## Surface energy and mean nearest-neighbour distance of films with (110) faces

Below, the table shows the surface energy and mean nearest-neighbour distance of 17 films with (110) faces, as we calculate them with PBEsol in VASP 6.6.1.

```
crystal        crystal structure    film  surface energy (J/m²)  mean nearest-neighbour distance (Å)
CsRb3(110)                 Fm-3m  12.0 Å                    0.1                                 4.85
Ca(110)                      fcc  13.5 Å                    0.6                                 3.79
LaMgAg2(110)             Heusler   5.0 Å                    0.9                                 2.88
ScZn(110)              CsCl type  11.7 Å                    1.5                                 2.83
SnAs(110)              rock salt   8.1 Å                    0.6                                 2.72
PdSn4(110)                  Ccce  11.2 Å                    0.7                                 2.71
InCo(110)              CsCl type  17.4 Å                    1.3                                 2.63
AlSb(110)            zinc blende   4.4 Å                    0.5                                 2.62
SnP(110)                    I4mm   8.1 Å                    0.6                                 2.62
FeCo2Pt3(110)             P4/mmm   5.6 Å                    2.6                                 2.60
NiPt(110)                 P4/mmm   7.6 Å                    2.4                                 2.56
HgS(110)             zinc blende   8.3 Å                    0.2                                 2.48
TiNiSn(110)         half-Heusler  10.4 Å                    2.1                                 2.48
ZnS(110)             zinc blende   5.7 Å                    0.6                                 2.27
Sc4InN5(110)              I4/mmm   9.0 Å                    1.2                                 2.19
TiNbCN(110)               P4/mmm   8.7 Å                    1.6                                 2.08
SnSiO4(110)               C222_1  15.3 Å                    0.5                                 1.69
```

The surface energy ranges from 0.1 J/m² for CsRb3(110) up to 2.6 J/m² for FeCo2Pt3(110). For this set of crystals, knowing the surface energy tells us little about the mean nearest-neighbour distance.